## Volume per atom and band gap of crystals that contain oxygen, calculated values

For 13 crystals that contain oxygen, we calculated the volume per atom and band gap with LDA, using CP2K. The results are given below.

```
crystal,structure,volume per atom (Å³),band gap (eV)
Ti2GeO6,C222,18.1,3.742
CaCO3,R-3c,11.8,5.045
MgTiO3,R-3,10.0,3.646
LaCuO3,cubic perovskite,11.0,0.000
In2Ge2O5,P-3m1,13.0,0.145
NaNO2,Imm2,12.2,2.295
AlClO,Pmmn,14.2,5.717
SnO,Pmn2_1,17.7,1.171
Al2O3,Cmc2_1,12.8,4.316
Ti2N2O,I4/mmm,13.6,0.511
CaMgSn2O6,R3,11.9,2.867
AlSbO3,P4mm,11.1,0.971
Ti3GeO8,R3m,22.7,3.498
```

Values of the volume per atom lie between 10.0 Å³, for MgTiO3, and 22.7 Å³, for Ti3GeO8. In this table, the volume per atom and the band gap vary largely independently of each other. Separating the 3 crystals that contain germanium from the rest gives a mean volume per atom of 17.9 Å³ for this group and 12.6 Å³ for the remainder. In2Ge2O5 and Al2O3 have nearly the same volume per atom (13.0 Å³ and 12.8 Å³) but clearly different values of the band gap (0.145 eV and 4.316 eV).

Calculations with LDA usually underestimate band gaps relative to measurement. Volumes from LDA are usually slightly smaller than measured ones, so the densities are slightly too high.